### Current results on density of states near the Fermi level, mean nearest-neighbour distance and Fermi velocity for crystals of two elements

Below are the density of states near the Fermi level, mean nearest-neighbour distance and Fermi velocity for 10 crystals of two elements. I obtained every value from LDA calculations run in VASP.

| crystal | structure | DOS within 0.2 eV of the Fermi level (states/eV per atom) | mean nearest-neighbour distance (Å) | mean Fermi velocity (×10⁵ m/s) |
|---|---|---|---|---|
| CaAg3 | I4/mmm | 0.42 | 2.963 | 7.77 |
| SrGe2 | P6/mmm | 0.42 | 2.794 | 6.96 |
| SrGa2 | P6/mmm | 0.43 | 2.753 | 5.61 |
| TiSb | NiAs type | 0.90 | 2.753 | 2.50 |
| NbAs | WC type | 0.21 | 2.603 | 3.37 |
| ThN | rock salt | 0.46 | 2.554 | 7.42 |
| Al2Ru | antifluorite | 0.40 | 2.501 | 7.83 |
| Cu2Mo | P6/mmm | 0.81 | 2.422 | 3.04 |
| MoS2 | CdI2 type | 0.41 | 2.398 | 3.93 |
| PtS | zinc blende | 0.87 | 2.303 | 6.16 |

As far as these results go, there is no clear link between Fermi velocity and mean nearest-neighbour distance. Of the crystals in the table, CaAg3 has the largest mean nearest-neighbour distance (2.963 Å) and PtS the smallest mean nearest-neighbour distance (2.303 Å).